Below are the electron affinity and ionisation energy of 13 films with (100) faces. All values were calculated with HSE06@PBE using GPAW. All geometries come from an earlier relaxation with PBE.

| crystal | crystal structure | film | electron affinity (eV) | ionisation energy (eV) |
|---|---|---|---|---|
| MgF2(100) | rutile | 11.7 Å | 2.8 | 11.4 |
| NbGaO4(100) | Cmmm | 6.5 Å | 5.2 | 8.9 |
| LaClO(100) | P4/nmm | 4.1 Å | 1.1 | 8.0 |
| HfGeO4(100) | I-4m2 | 5.8 Å | 3.7 | 7.7 |
| BaClF(100) | P4/nmm | 6.6 Å | 1.0 | 7.0 |
| ZnO(100) | P4_2/mnm | 5.6 Å | 3.9 | 7.0 |
| Li3PS4(100) | I-42m | 11.2 Å | 3.2 | 6.5 |
| HfO2(100) | P4_2/nmc | 5.4 Å | 1.7 | 6.0 |
| Al3AsP2(100) | I-4m2 | 9.9 Å | 4.4 | 6.0 |
| Al2SeS(100) | Pmn2_1 | 9.4 Å | 3.9 | 5.6 |
| In5AsP4(100) | Imm2 | 6.4 Å | 4.3 | 5.5 |
| Mg3Zn2Sn3O8(100) | – | 8 Å, Sn at the surface | 2.9 | 5.0 |
| KNaSe(100) | Pnma | 8.1 Å | 1.6 | 4.1 |

The ionisation energy and the electron affinity don't seem to be connected in any clear way here. MgF2(100) comes out on top for ionisation energy with 11.4 eV, while KNaSe(100) sits at the bottom with 4.1 eV.